### Band gap, volume per atom and effective electron mass for a set of crystals that contain cadmium

Below are calculated values of the band gap, volume per atom and effective electron mass for 11 crystals that contain cadmium. The method is PBEsol, and the program is VASP.

```
crystal,structure,band gap (eV),volume per atom (Å³),electron mass (mₑ)
TiCdH2O4,Pm,2.4,9.4,1.600
Mg2CdO3,Immm,1.7,10.7,0.258
Sc4ZnCdO8,F-43m,3.0,12.4,0.381
Cd4SiSnO8,C2/m,0.3,13.0,0.184
AlIn3Cd2O8,R-3m,1.2,13.0,0.186
Zn6CdHgS8,P3m1,0.8,20.6,0.158
Zn6Cd2TeSeS6,Pm,0.6,22.0,0.131
Cd5TeS4,I-4m2,0.4,26.5,0.080
ZnCd2Te2Se,P3m1,0.3,30.1,0.053
Zn2CdHgTe4,I-4,0.5,31.0,0.041
MgCd2Te3,I-4m2,1.2,34.0,0.098
```

The mean band gap is 1.7 eV for the 5 crystals that contain oxygen. It is 0.6 eV for the remaining crystals. In most cases, a larger effective electron mass goes with a larger band gap. The tendency fails for Cd4SiSnO8 and MgCd2Te3. Of the two, Cd4SiSnO8 has the larger effective electron mass, with 0.184 mₑ against 0.098 mₑ. But the band gap of Cd4SiSnO8 is smaller: 0.3 eV against 1.2 eV.